**Computed volume per atom and bulk modulus for crystals of two elements**

For 6 crystals of two elements, the table gives the volume per atom and bulk modulus. These are calculated values, obtained with r2SCAN in the unnamed code.

```
crystal    structure  volume per atom (Å³)  bulk modulus (GPa)
LiBi          P4/mmm                 23.89               37.54
NaSb2    cubic Laves                 30.14               39.42
Mg7Zn          P-6m2                 21.19               42.40
CuS      zinc blende                 17.22               93.30
Nb5Se4          I4/m                 18.96              120.94
NbSi2         I4/mmm                 14.65              178.54
```

The volume per atom is largest for NaSb2, with 30.14 Å³, and smallest for NbSi2, with 14.65 Å³. On the whole, a larger volume per atom goes with a lower bulk modulus, but not in every case. One exception is NaSb2, with a volume per atom of 30.14 Å³ and a bulk modulus of 39.42 GPa, compared with LiBi, with a volume per atom of 23.89 Å³ and a bulk modulus of 37.54 GPa. Its volume per atom is larger, but its bulk modulus is higher.